This table covers 11 crystals that contain carbon. For each one it gives the mean nearest-neighbour distance and density. We calculated these with RPBE, using SIESTA.

```
crystal	structure	mean nearest-neighbour distance (Å)	density (g/cm³)
SiC	P6_3mc	1.9061	3.114
TaNbC	R3m	2.1935	11.006
Cd3SeC	Pmmm	2.4334	6.262
Cd3CS	Pmmm	2.4039	5.840
Cu4SiCO6	C2	1.6256	3.539
GeSiC2	R3m	1.7930	4.260
RbC8	Fddd	1.6523	2.378
TiC	P6_3/mmc	2.1010	4.018
GeSnC2	R3m	1.8645	5.790
Ta3Al3C5	Cm	2.1074	8.937
Si2C	Imm2	1.9998	2.821
```

TaNbC has the highest density in the table, at 11.006 g/cm³. RbC8 has the lowest density, at 2.378 g/cm³. Crystals with a larger mean nearest-neighbour distance mostly have a higher density as well. This is a trend, not a strict rule. An exception is Si2C. Its mean nearest-neighbour distance is larger than that of GeSiC2, at 1.9998 Å against 1.7930 Å. Its density is lower, though, at 2.821 g/cm³ against 4.260 g/cm³.